Using SevenNet and SevenNet-0, we determined the minimum optical phonon frequency, volume per atom and maximum zone-centre phonon frequency without LO shift of 16 crystals of space group Fm-3m. The table summarizes these results.

```
crystal,min. optical phonon at Γ (cm⁻¹),volume per atom (Å³),"max. phonon at Γ, no LO shift (cm⁻¹)"
La2ZrCuS6,-166,22.0,488.1
Fe3Sn,116,13.7,182.2
SrHfRu2O6,-379,12.1,707.1
Cs3YbF6,-45,24.4,374.8
TiGe2SnO6,-285,12.5,904.7
Cs2CuAsBr6,-93,32.1,160.0
TiAlBi2O6,-205,11.9,703.4
Mg2TaAlO6,-312,11.1,992.0
K2NbVO6,-310,12.4,803.5
Ce2ZrZnO6,-292,13.5,800.3
Cs2AgAsCl6,33,29.8,252.8
Sr2TiCrO6,-57,11.9,697.5
K2CuPbCl6,-55,29.2,242.4
Fe3Si,180,11.0,337.7
Sr2CrPbO6,-178,13.6,603.5
Ba2LiRuO6,108,13.6,667.3
```

- Across the table, the maximum zone-centre phonon frequency without LO shift mostly decreased where the minimum optical phonon frequency increased.
- The tendency did not hold for Ba2LiRuO6 compared with Cs2CuAsBr6: with a higher minimum optical phonon frequency (108 cm⁻¹ against -93 cm⁻¹), Ba2LiRuO6 had a higher maximum zone-centre phonon frequency without LO shift, 667.3 cm⁻¹ against 160.0 cm⁻¹.
- A second deviation was observed for TiGe2SnO6, whose minimum optical phonon frequency of -285 cm⁻¹ exceeded the -379 cm⁻¹ of SrHfRu2O6, and whose maximum zone-centre phonon frequency without LO shift of 904.7 cm⁻¹ was nonetheless higher than that of SrHfRu2O6 (707.1 cm⁻¹).
- The 9 crystals that contain oxygen had a mean maximum zone-centre phonon frequency without LO shift of 764.4 cm⁻¹, compared with 291.1 cm⁻¹ for the others.

Imaginary phonon frequencies were listed as negative values in the table, and their presence showed that the structure was unstable in the form considered. The calculations did not show that all of the crystals can be prepared. Some of them exist only on paper.